# Films that contain sodium: computed surface energy and mean nearest-neighbour distance

This table lists the surface energy and mean nearest-neighbour distance of 12 films that contain sodium. All values were calculated with PET-OMAD-S in UPET 0.3.1.

```
crystal          crystal structure    film  surface energy (J/m²)  mean nearest-neighbour distance (Å)
NaLaZn2Ag2(010)                 Cm   9.3 Å                    0.8                                 2.75
Na2MgSn(10-10)            P6_3/mmc  13.0 Å                    0.8                                 3.01
NaScZn4N4(100)                P2/m  17.3 Å                    0.7                                 2.06
NaYS2(11-20)                  R-3m   4.0 Å                    0.7                                 2.60
NaAlSeS(11-20)                 R3m  16.2 Å                    0.5                                 2.50
NaS(10-10)                   P-62m  17.6 Å                    0.5                                 2.46
NaBi(110)                   P4/mmm  12.0 Å                    0.4                                 3.31
Na3Sn(100)                  I4/mmm   7.2 Å                    0.3                                 3.15
NaAgBrCl(11-20)                R3m   6.1 Å                    0.2                                 2.59
NaReO4(001)                 I4_1/a   8.7 Å                    0.2                                 1.86
NaCl(001)                rock salt   8.4 Å                    0.2                                 2.78
NaInTeSe(100)                 C2/m   4.0 Å                    0.1                                 2.79
```

The largest mean nearest-neighbour distance belongs to NaBi(110) (3.31 Å). The smallest mean nearest-neighbour distance belongs to NaReO4(001) (1.86 Å). The surface energy and the mean nearest-neighbour distance do not follow each other in any clear way in this set.